## Table of longitudinal speed of sound, formation energy and transverse speed of sound for crystals that contain lead

For 11 crystals that contain lead, we calculated the longitudinal speed of sound, formation energy and transverse speed of sound with PBEsol in VASP 6.6.1, and the results are listed in the table.

\begin{tabular}{lrrrr}
\hline
crystal & structure & longitudinal speed of sound (km/s) & formation energy (eV/atom) & transverse speed of sound (km/s) \\
\hline
Si5PbC6 & P31m & 8.91 & 0.066 & 5.51 \\
In3Pb & Cmmm & 2.51 & 0.000 & 0.87 \\
ThPb3 & Cu3Au type & 2.80 & -0.283 & 1.36 \\
Sn2Pb2TeSe2S & P4/mmm & 3.53 & -0.415 & 1.95 \\
SnPb3Se4 & Pm-3m & 3.47 & -0.505 & 1.95 \\
CaPb & P4/mmm & 3.00 & -0.575 & 1.67 \\
Pb3BPO3 & P6\_3/mmc & 3.18 & -1.138 & 1.70 \\
Cs2CdPbBr6 & P4/mmm & 2.79 & -1.381 & 1.44 \\
Cs2GePbCl6 & Fm-3m & 3.34 & -1.467 & 1.76 \\
Sr3PbS4 & Pm-3m & 4.58 & -1.792 & 2.63 \\
WMoPb2O8 & I-4 & 3.77 & -1.917 & 1.84 \\
\hline
\end{tabular}

The longitudinal speed of sound and the formation energy of these crystals do not follow each other in any clear way. ThPb3 and Cs2CdPbBr6 have nearly the same longitudinal speed of sound, 2.80 km/s and 2.79 km/s, but clearly different formation energies: -0.283 eV/atom and -1.381 eV/atom. Keep in mind that such calculations say nothing about whether every one of these crystals can actually be made, and some are known only on paper.